For 12 crystals of two elements I have computed the effective electron mass and Young's modulus with r2SCAN, using VASP 6.6.1. The results are collected in the table below.

| crystal | structure | electron mass (mₑ) | Young's modulus (GPa) |
|---|---|---|---|
| KF | rock salt | 0.55 | 47.24 |
| NaI | rock salt | 0.28 | 22.11 |
| YF3 | ReO3 type | 0.66 | 79.86 |
| TlI | CsCl type | 0.31 | 22.64 |
| GeO2 | P3_121 | 0.41 | 65.32 |
| CdTe | zinc blende | 0.09 | 37.73 |
| Al2O3 | R-3c | 0.39 | 415.36 |
| MgS | wurtzite | 0.28 | 56.77 |
| CaSe | rock salt | 0.40 | 89.23 |
| SrI2 | fluorite | 0.52 | 19.03 |
| Y2Se3 | Immm | 0.44 | 66.84 |
| LiCl | rock salt | 0.48 | 59.20 |

No crystal in the table exceeds Al2O3 in Young's modulus (415.36 GPa), and none falls below SrI2 (19.03 GPa). I can see no clear relation between effective electron mass and Young's modulus in this table.